## Crystals of space group P6_222: lattice parameter c, density and band gap

For 7 crystals of space group P6_222, the table gives the lattice parameter c, density and band gap as calculated in VASP 6.6.1 at the optB86b-vdW level.

| crystal | c (Å) | density (g/cm³) | band gap (eV) |
|---|---|---|---|
| MoGe2 | 6.8079 | 8.68 | 0.00 |
| CrSi2 | 6.3536 | 5.06 | 0.36 |
| ZnS | 8.6940 | 4.53 | 1.48 |
| SnO2 | 6.6525 | 3.67 | 1.87 |
| GeO2 | 6.0096 | 3.40 | 2.80 |
| SiO2 | 5.5746 | 2.40 | 5.52 |
| TiO2 | 6.3068 | 2.22 | 3.33 |

The density ranges from 2.22 g/cm³ for TiO2 to 8.68 g/cm³ for MoGe2. The band gap and the density tend to move in opposite directions: a larger band gap usually comes with a lower density. SiO2 and TiO2 go against this tendency. SiO2 has the larger band gap (5.52 eV against 3.33 eV), yet its density is higher: 2.40 g/cm³ against 2.22 g/cm³. For the 4 entries that contain oxygen, the mean density comes to 2.92 g/cm³. The other entries average 6.09 g/cm³. In the series SiO2 2.40 g/cm³, GeO2 3.40 g/cm³, SnO2 3.67 g/cm³, one element moves down its group and the density rises at each step.